# Crystals of space group R3m that contain chlorine: formation energy and lattice parameter a

For 13 crystals of space group R3m that contain chlorine, the formation energy and lattice parameter a were calculated with PBE+D3(BJ), using GPAW. The results are given in the following table. Unlike the other columns, the mean atomic mass was not calculated but derived from the formula.

| crystal | formation energy (eV/atom) | mean atomic mass (u) | a (Å) |
|---|---|---|---|
| Cd2AsCl | −0.34 | 83.8 | 4.44 |
| AlAuPCl | −0.29 | 72.6 | 3.67 |
| ZnCdAsCl | −0.28 | 72.0 | 4.38 |
| AlAuNCl | 0.24 | 68.4 | 3.82 |
| NiBrCl | −0.65 | 58.0 | 3.55 |
| ScCuAsCl | −0.68 | 54.7 | 3.84 |
| AlInPCl | −0.56 | 52.1 | 3.62 |
| AlAgPCl | −0.42 | 50.3 | 3.69 |
| MnZnPCl | −0.33 | 46.7 | 3.97 |
| AlAgNCl | 0.20 | 46.1 | 3.81 |
| MgCuPCl | −0.68 | 38.6 | 3.65 |
| MgMnPCl | −0.71 | 36.4 | 3.73 |
| CaMgPCl | −1.47 | 32.7 | 4.02 |

Of all entries, Cd2AsCl has the largest lattice parameter a (4.44 Å) and NiBrCl the smallest (3.55 Å). No clear connection between the formation energy and the lattice parameter a is apparent in these data. The mean lattice parameter a is 4.22 Å among the 3 crystals that contain arsenic and 3.75 Å among the remainder.

The calculations do not establish that every one of these crystals can be produced. Some of them exist only on paper.